## Calculated density, lattice parameter a and density of states near the Fermi level for crystals of space group P-6m2 that contain iodine

I ran PBEsol calculations in Quantum ESPRESSO 7.5 for 7 crystals of space group P-6m2 that contain iodine and collected their density, lattice parameter a and density of states near the Fermi level in the table below. The column with the mean atomic mass comes from the formula alone.

| crystal | density (g/cm³) | a (Å) | DOS within 0.2 eV of the Fermi level (states/eV per atom) | mean atomic mass (u) |
|---|---|---|---|---|
| Mg2MoIN2 | 5.4 | 3.06 | 0.4 | 49.9 |
| ScV2IN2 | 6.2 | 3.12 | 0.7 | 50.3 |
| Fe2AsI | 7.3 | 3.76 | 1.1 | 78.4 |
| La2Mn2I | 7.0 | 3.89 | 1.1 | 102.9 |
| La2Ni2I | 7.0 | 4.06 | 0.9 | 104.4 |
| Cd2AsI | 6.7 | 4.10 | 0.3 | 106.7 |
| Sn2SbI | 6.2 | 4.28 | 0.2 | 121.5 |

The data show a positive link between density of states near the Fermi level and density, although some crystals may not follow it. I find that Mg2MoIN2 and Sn2SbI break the tendency. Mg2MoIN2 has the higher density of states near the Fermi level (0.4 states/eV per atom to 0.2 states/eV per atom), while its density, 5.4 g/cm³, is lower than that of Sn2SbI, 6.2 g/cm³.